The density of states near the Fermi level, degree of spin polarisation near the Fermi level and maximum atomic spin moment shown here for 9 crystals of two elements come from r2SCAN calculations run in VASP 6.6.1. For the structures, we relied on a prior relaxation with PBE. Unlike the other columns, the mean atomic mass is simply worked out from each formula.

```
crystal   structure  DOS within 0.2 eV of the Fermi level (states/eV per atom)  degree of spin polarisation (%)  max. spin moment of an atom (μB)  mean atomic mass (u)
Co4N          Pm-3m                                                        1.0                            79.95                             2.091                    50
FeNi      CsCl type                                                        1.3                            77.42                             3.131                    57
MnCo7          Cmm2                                                        0.9                            69.91                             3.379                    58
CoAg           Cmmm                                                        0.6                            57.99                             2.091                    83
CoAg           R-3m                                                        0.5                            51.71                             2.010                    83
Ce3Al      P6_3/mmc                                                        2.1                            43.13                             0.772                   112
Co5Ru          P2/m                                                        0.7                            40.79                             1.968                    66
Li3Fe    Cu3Au type                                                        0.5                            39.87                             3.179                    19
Fe2O3          R-3c                                                        0.8                            32.22                             2.344                    32
```

MnCo7 comes out on top for maximum atomic spin moment with 3.379 μB, while Ce3Al sits at the bottom with 0.772 μB. Crystals with a larger maximum atomic spin moment tend to have a lower mean atomic mass. MnCo7 and Fe2O3 go against the trend. With 3.379 μB against 2.344 μB, MnCo7 has the larger maximum atomic spin moment, yet its mean atomic mass of 58 u is higher than the 32 u of Fe2O3. The 3 crystals that contain iron have a mean maximum atomic spin moment of 2.885 μB, the others one of 2.052 μB.